# Worked example with crystals that contain arsenic and their formation energy, volume per atom and band gap

We calculated the formation energy, volume per atom and band gap for 9 crystals that contain arsenic and collected the results in the table below. The method was r2SCAN, and the program was the unnamed code. We did not calculate the mean atomic mass. It came straight from the formula of each crystal.

| crystal | structure | formation energy (eV/atom) | volume per atom (Å³) | band gap (eV) | mean atomic mass (u) |
|---|---|---|---|---|---|
| YAlAsN | P3m1 | -1.319 | 20.331 | 2.06 | 51.20 |
| NbAs2 | C2/m | -0.618 | 18.216 | 0.00 | 80.92 |
| Al2InAsP2 | P3m1 | -0.567 | 22.982 | 1.71 | 50.94 |
| AlGa2As3 | Imm2 | -0.513 | 22.800 | 1.47 | 65.20 |
| AlGa2InAs4 | P3m1 | -0.452 | 24.161 | 0.71 | 72.62 |
| AlIn4As3P2 | I-4m2 | -0.426 | 26.175 | 0.86 | 77.30 |
| TaNbMo2As8 | Pm | -0.416 | 17.561 | 0.00 | 88.76 |
| Al2GaBiAs2 | P3m1 | -0.296 | 25.753 | 0.00 | 80.42 |
| In8As4P3N | R3m | -0.262 | 25.608 | 0.00 | 82.82 |

Next we compared the band gap with the mean atomic mass. Crystals with a larger band gap mostly had a lower mean atomic mass, though not in every case. Not all crystals followed this. Compared with Al2InAsP2, YAlAsN had a larger band gap, 2.06 eV against 1.71 eV, and still a higher mean atomic mass, 51.20 u against 50.94 u.